Table of point defects in crystals that contain lithium with gap between filled and empty levels and maximum shift of a host atom

This table covers 13 point defects in crystals that contain lithium. It shows the gap between filled and empty levels and maximum shift of a host atom of each. The values were computed with PBE, using the unnamed plane-wave code.

```
crystal          crystal structure                                                                      defect  gap between filled and empty levels (eV)  max. shift of a host atom (Å)
Ca4LiGaAs4                      Cm                                           Li interstitial, cell of 31 atoms                                      0.00                           0.57
Li3PSe2S2                  P-42_1m                                         Li-on-Se antisite, cell of 32 atoms                                      0.00                           0.59
Li2Mn3CdO8                    R-3m                                                Mn vacancy, cell of 27 atoms                                      0.00                           0.39
Na2LiRh3O6                    C2/m                                           Li interstitial, cell of 37 atoms                                      0.00                           1.06
NaLiTaNbO6                      R3                                           Li interstitial, cell of 41 atoms                                      0.00                           0.44
Li2ZnSeO                    P4/mmm                                         Zn-on-Li antisite, cell of 40 atoms                                      0.00                           0.12
Li3N                        P6/mmm    H interstitial, +1% biaxial strain in the (0001) plane, cell of 33 atoms                                      0.00                           0.62
Li2TaNbO6                       R3                                           Li interstitial, cell of 41 atoms                                      0.00                           0.45
LiAgCl2                     Pmn2_1  Cl interstitial, +0.5% biaxial strain in the (001) plane, cell of 33 atoms                                      0.07                           1.52
Li4Nb3Mn3Te2O16                 Cm                                  Li vacancy (site 2 of 4), cell of 27 atoms                                      0.10                           0.22
NaLiCr2O4                      P-1                                            N interstitial, cell of 33 atoms                                      1.06                           1.02
BaLi2GeS4                    I-42m                                                 S vacancy, cell of 31 atoms                                      1.63                           0.38
Li4SiO4                        P-1                                   O vacancy (site 3 of 4), cell of 53 atoms                                      3.13                           0.16
```

The largest maximum shift of a host atom belongs to the Cl interstitial in LiAgCl2, with 1.52 Å. The smallest belongs to the Zn-on-Li antisite in Li2ZnSeO, with 0.12 Å. Knowing the gap between filled and empty levels does not help to predict the maximum shift of a host atom for these crystals.